Below are calculated values for 6 films that contain nitrogen. The table gives the electron affinity and minimum direct gap, computed with PBEsol in CP2K.

| crystal | crystal structure | film | electron affinity (eV) | minimum direct gap (eV) |
|---|---|---|---|---|
| Al2GaInN4(100) | I-4 | 6.8 Å | 4.606 | 0.45 |
| Ge3N4(0001) | P6_3/m | 7.7 Å | 5.330 | 0.73 |
| YScInN3(100) | C2/m | 9.8 Å | 2.502 | 0.86 |
| Ca2BrN(11-20) | R-3m | 3.7 Å | 1.799 | 1.17 |
| AlGa2N3(11-20) | P3m1 | 9.5 Å | 3.933 | 1.92 |
| ScGaN2(010) | Pmc2_1 | 17.8 Å | 2.068 | 1.93 |

Crystals with a larger electron affinity mostly have a smaller minimum direct gap. Compare Ge3N4(0001) with Al2GaInN4(100). The electron affinity is 5.330 eV for Ge3N4(0001) and 4.606 eV for Al2GaInN4(100). The minimum direct gap is 0.73 eV for Ge3N4(0001) and 0.45 eV for Al2GaInN4(100), so it is larger for the crystal with the larger electron affinity.